The table below gives the band gap, shear modulus and transverse speed of sound of 12 crystals that contain tellurium, as calculated with r2SCAN in the unnamed code.

```
crystal,structure,band gap (eV),shear modulus (GPa),transverse speed of sound (km/s)
Cd3PbTe4,Pm-3m,0.0,24.3,1.82
Sn4Te3S5,R3m,0.0,18.1,1.89
ZrTe,NiAs type,0.0,58.9,2.79
In3Ag3Te5Se,Cm,0.0,20.5,1.68
Th4As3PTe4,I-42m,0.0,37.7,2.10
CuTe,zinc blende,0.0,8.2,1.13
Zr2TeSe,Amm2,0.0,63.6,2.95
RuTe2,Pa-3,0.3,85.3,3.10
CdTe,P3_221,0.6,18.2,1.70
GaInAg2Te4,I-4,0.7,15.8,1.64
RuTeSe,Pmn2_1,0.7,80.0,3.12
BeTeO4,I-4,3.5,19.0,2.25
```

A tendency can be seen for the shear modulus to be higher where the transverse speed of sound is higher. An exception is seen with Sn4Te3S5 and In3Ag3Te5Se: Sn4Te3S5 has the higher transverse speed of sound (1.89 km/s against 1.68 km/s), yet its shear modulus (18.1 GPa) is lower than that of In3Ag3Te5Se (20.5 GPa). The transverse speed of sound ranges from 1.13 km/s for CuTe to 3.12 km/s for RuTeSe.